**Crystals that contain aluminium and their calculated mean nearest-neighbour distance and formation energy**

The entries in the table are the mean nearest-neighbour distance and formation energy of 9 crystals that contain aluminium, computed with PBE+D2 in Quantum ESPRESSO 7.5. The mean atomic mass is simply obtained from the formula, whereas the other values come from the calculations.

```
crystal,structure,mean nearest-neighbour distance (Å),formation energy (eV/atom),mean atomic mass (u)
Al3As2N,P3m1,2.17,-0.440,41
YSc2AlN4,Pmmm,2.19,-1.672,33
ScAl2InN4,I-4m2,2.04,-0.970,34
Al3SbAs2,P3m1,2.48,-0.312,59
Al2SbAs,R3m,2.50,-0.250,63
Al3As2P,P3m1,2.40,-0.508,44
YAl3N4,Pmmm,2.08,-1.188,28
YAlN2,P4/mmm,2.29,-1.121,36
YScAl2N4,Pmmm,2.19,-1.292,30
```

The formation energy ranges from -1.672 eV/atom for YSc2AlN4 to -0.250 eV/atom for Al2SbAs. The formation energy and the mean atomic mass go roughly hand in hand: a higher formation energy usually comes with a higher mean atomic mass. An exception is found in YAl3N4 and YSc2AlN4, where the crystal with the higher formation energy, YAl3N4 (-1.188 eV/atom against -1.672 eV/atom), has the lower mean atomic mass, 28 u against 33 u.